## Values of volume per atom and transverse speed of sound for a set of crystals of space group Amm2

We look at 14 crystals of space group Amm2 in this table. The columns hold the volume per atom and transverse speed of sound. Every value was calculated with UPET using PET-OMat-S.

| crystal | volume per atom (Å³) | transverse speed of sound (km/s) |
|---|---|---|
| Ti6BC3 | 10.9 | 5.160 |
| Hf2NiCu | 16.6 | 1.813 |
| In3Ag5 | 19.9 | 1.421 |
| TaMnB2 | 10.0 | 4.066 |
| La2AuPt | 26.8 | 1.326 |
| Al2Ga2AsP3 | 21.5 | 3.612 |
| TaW2MoC4 | 10.8 | 4.107 |
| TaNb5P6 | 16.2 | 4.093 |
| In12FeOs3 | 22.8 | 2.321 |
| Fe5Co3NiPt | 11.8 | 2.223 |
| Zn2Cd2TeSeS2 | 26.2 | 2.038 |
| Hf4TiCrC2N4 | 11.3 | 3.763 |
| In2NiCu2Ag3 | 16.4 | 1.695 |
| NbWSi4 | 14.5 | 3.123 |

For Ti6BC3 the transverse speed of sound is 5.160 km/s. No crystal in the table goes above that. For La2AuPt it is 1.326 km/s, and none goes below. The transverse speed of sound and the volume per atom tend to move in opposite directions in this table. A crystal with a higher transverse speed of sound will most often have a smaller volume per atom. A few may break the pattern.

Here is a case that breaks the rule. In12FeOs3 has a transverse speed of sound of 2.321 km/s, In2NiCu2Ag3 one of 1.695 km/s. So the transverse speed of sound is higher for In12FeOs3. Its volume per atom is 22.8 Å³, though, and that is larger than 16.4 Å³ for In2NiCu2Ag3. Now group the crystals. Take the 3 that contain carbon. Their transverse speed of sound averages 4.343 km/s. For the rest, the average is 2.521 km/s. Calculations of this kind do not tell us whether all of these crystals can be made. Some exist only on paper.